### Maximum shift of a host atom and defect formation energy across phosphorus interstitials

Here are maximum shift of a host atom and defect formation energy for 8 phosphorus interstitials. All values come from SevenNet-l3i5 calculations run in SevenNet 0.13.0.

| crystal | crystal structure | defect | max. shift of a host atom (Å) | defect formation energy (eV) |
|---|---|---|---|---|
| MoP | WC type | P interstitial, cell of 37 atoms | 0.440 | 3.60 |
| B2AsP | P-4m2 | P interstitial, cell of 33 atoms | 0.986 | 3.54 |
| GaP | I-4m2 | P interstitial, +1.2% biaxial strain in the (001) plane, cell of 33 atoms | 0.832 | 2.47 |
| AlGa2PN2 | Cm | P interstitial, cell of 25 atoms | 0.695 | 2.15 |
| Ga2In6As7P | Pm | P interstitial, cell of 33 atoms | 1.016 | 2.10 |
| KMgP | P4/nmm | P interstitial, cell of 25 atoms | 1.069 | 1.19 |
| Ga4Sb3P | Amm2 | P interstitial, cell of 33 atoms | 1.291 | 1.18 |
| Al2PN | P3m1 | P interstitial, −2% biaxial strain in the (0001) plane, cell of 37 atoms | 1.750 | 0.96 |

Roughly speaking, maximum shift of a host atom runs against defect formation energy: a higher defect formation energy mostly goes with a smaller maximum shift of a host atom. The P interstitial in B2AsP and the P interstitial in AlGa2PN2 don't fit this. The defect formation energy of the P interstitial in B2AsP is higher (3.54 eV vs. 2.15 eV), but its maximum shift of a host atom of 0.986 Å is larger than the 0.695 Å of the P interstitial in AlGa2PN2. The P interstitial in MoP and the P interstitial in B2AsP have nearly the same defect formation energy (3.60 eV and 3.54 eV) but clearly different maximum shifts of a host atom: 0.440 Å and 0.986 Å. The defects are neutral, and their energies are for atoms exchanged with the pure elements.